For 14 point defects in crystals that contain iron, we calculated the change in volume per atom, maximum atomic spin moment and density of states near the Fermi level with PBE, using the unnamed plane-wave code. The results are collected in the table below.

| crystal | crystal structure | defect | change in volume (%) | max. spin moment of an atom (μB) | DOS within 0.4 eV of the Fermi level (states/eV per atom) |
|---|---|---|---|---|---|
| FeNiB2 | Pmn2_1 | 25% Mn | 1.18 | 1.1 | 0.515 |
| Al2FeB6 | R-3m | 25% Ge | 3.32 | 1.8 | 0.245 |
| Fe2CoNi3Pt2 | C2/m | 25% Zn | 0.74 | 3.0 | 0.908 |
| FeCo6Pt7 | P4/mmm | 7.14% Pb | 1.85 | 3.0 | 1.147 |
| Fe4Ni3Pt | Cmmm | Ir-doped, cell of 32 atoms | -0.39 | 2.7 | 0.813 |
| FeB | Pnma | 25% Co | -0.52 | 1.3 | 0.731 |
| MnFe6Co | P4/mmm | Ir-doped, cell of 32 atoms | 1.55 | 2.4 | 0.963 |
| FePt3 | P4/mmm | Mn-doped, cell of 32 atoms | -0.33 | 3.6 | 0.936 |
| Fe3Co5Pt2 | P4/mmm | 8.33% Ga | 0.10 | 2.8 | 0.848 |
| Ti2MnFe | P4/mmm | Au-doped, +1.5% biaxial strain in the (001) plane, cell of 32 atoms | 0.87 | 0.7 | 0.691 |
| Fe2CoNiB4 | Pm | Mn-doped, cell of 32 atoms | 0.39 | 1.3 | 0.561 |
| Fe7Co4Ni3 | P4/mmm | 14.3% Mn | 1.28 | 3.2 | 0.942 |
| Fe2Ni2PdPt3 | Cmmm | 8.33% Au | 0.48 | 3.2 | 0.936 |
| FeNi | Cmmm | Cu-doped, cell of 36 atoms | 0.02 | 2.7 | 0.895 |

The values of the density of states near the Fermi level span a range between Al2FeB6 with 25% Ge, at 0.245 states/eV per atom, and FeCo6Pt7 with 7.14% Pb, at 1.147 states/eV per atom. As a rule, though not without exceptions, the crystals with the higher densities of states near the Fermi level also show the larger maximum atomic spin moments. Compared with Fe2CoNi3Pt2 with 25% Zn, Ir-doped MnFe6Co has a higher density of states near the Fermi level (0.963 states/eV per atom versus 0.908 states/eV per atom) but a maximum atomic spin moment that is smaller (2.4 μB versus 3.0 μB), contrary to the general tendency. Averaged over the 4 crystals that contain boron, the density of states near the Fermi level is 0.513 states/eV per atom. For the remaining crystals, the average is 0.908 states/eV per atom.